**Crystals of space group R-3m: mean nearest-neighbour distance and density**

Below you will find 7 crystals of space group R-3m, together with their mean nearest-neighbour distance and density. These numbers were calculated using GPAW and WC. The mean atomic mass in the table is not a result of the calculations. It follows directly from the chemical formula.

\begin{tabular}{lrrr}
\hline
crystal & mean nearest-neighbour distance (Å) & density (g/cm³) & mean atomic mass (u) \\
\hline
TlBiTe2 & 3.184 & 8.28 & 167.1 \\
TlBiSe2 & 3.010 & 8.27 & 142.8 \\
TlBiS2 & 2.903 & 7.61 & 119.4 \\
Ga2TeS & 2.710 & 5.93 & 74.8 \\
Mg3AlSi8 & 2.509 & 2.40 & 27.0 \\
Li4NCl & 2.088 & 1.69 & 12.9 \\
CoAgO2 & 2.081 & 7.89 & 49.7 \\
\hline
\end{tabular}

Broadly speaking, where the density is higher, the mean atomic mass is higher as well. Compare CoAgO2 with TlBiS2. Although CoAgO2 has the higher density of the two (7.89 g/cm³ and 7.61 g/cm³), its mean atomic mass of 49.7 u is lower than the 119.4 u of TlBiS2. The volume per atom explains this result. For TlBiS2 it is 26.053 Å³, and for CoAgO2 it is 10.459 Å³. As density is mean atomic mass divided by volume per atom, the roomier packing of TlBiS2 makes it the less dense crystal, despite its heavier atoms. For TlBiS2 7.61 g/cm³, TlBiSe2 8.27 g/cm³, TlBiTe2 8.28 g/cm³, where a single element moves down its group, the density rises steadily from one crystal to the next. The highest density in this table is that of TlBiTe2, 8.28 g/cm³, while the lowest is that of Li4NCl, 1.69 g/cm³.